**Band gap, surface energy and mean nearest-neighbour distance for a set of films with (010) faces that contain phosphorus**

Using GPAW with PBEsol, we calculated the band gap, surface energy and mean nearest-neighbour distance of 10 films with (010) faces that contain phosphorus. The results are tabulated here.

```json
[
  {"crystal": "In3As2P(010)", "crystal structure": "Imm2", "film": "12.8 Å", "band gap (eV)": 0.735, "surface energy (J/m²)": 0.6, "mean nearest-neighbour distance (Å)": 2.567},
  {"crystal": "Sr3P4(010)", "crystal structure": "Fdd2", "film": "8.6 Å", "band gap (eV)": 0.994, "surface energy (J/m²)": 0.6, "mean nearest-neighbour distance (Å)": 2.572},
  {"crystal": "Al5InP6(010)", "crystal structure": "Cm", "film": "5.9 Å", "band gap (eV)": 0.450, "surface energy (J/m²)": 1.0, "mean nearest-neighbour distance (Å)": 2.361},
  {"crystal": "Al4SbAs2P(010)", "crystal structure": "Cm", "film": "6.1 Å", "band gap (eV)": 0.145, "surface energy (J/m²)": 0.8, "mean nearest-neighbour distance (Å)": 2.430},
  {"crystal": "AlB3As2P2(010)", "crystal structure": "Cm", "film": "3.4 Å", "band gap (eV)": 1.317, "surface energy (J/m²)": 0.8, "mean nearest-neighbour distance (Å)": 1.957},
  {"crystal": "In3SbAsP(010)", "crystal structure": "Cm", "film": "8.7 Å", "band gap (eV)": 0.986, "surface energy (J/m²)": 0.5, "mean nearest-neighbour distance (Å)": 2.591},
  {"crystal": "AlIn3As2P2(010)", "crystal structure": "Cm", "film": "10.4 Å", "band gap (eV)": 0.868, "surface energy (J/m²)": 0.7, "mean nearest-neighbour distance (Å)": 2.473},
  {"crystal": "Ga4As3P(010)", "crystal structure": "Cm", "film": "4.0 Å", "band gap (eV)": 1.635, "surface energy (J/m²)": 0.6, "mean nearest-neighbour distance (Å)": 2.371},
  {"crystal": "Nb2AsP(010)", "crystal structure": "Pc", "film": "4.8 Å", "band gap (eV)": 0.000, "surface energy (J/m²)": 2.0, "mean nearest-neighbour distance (Å)": 2.509},
  {"crystal": "TaNbAsP(010)", "crystal structure": "Imm2", "film": "3.4 Å", "band gap (eV)": 0.000, "surface energy (J/m²)": 2.1, "mean nearest-neighbour distance (Å)": 2.439}
]
```

Among all entries, TaNbAsP(010) has the highest surface energy at 2.1 J/m², while In3SbAsP(010) has the lowest at 0.5 J/m². Where the band gap is larger, the surface energy is usually lower. An exception is AlB3As2P2(010), whose band gap of 1.317 eV exceeds that of In3As2P(010) (0.735 eV), yet whose surface energy (0.8 J/m²) is higher than that of In3As2P(010) (0.6 J/m²).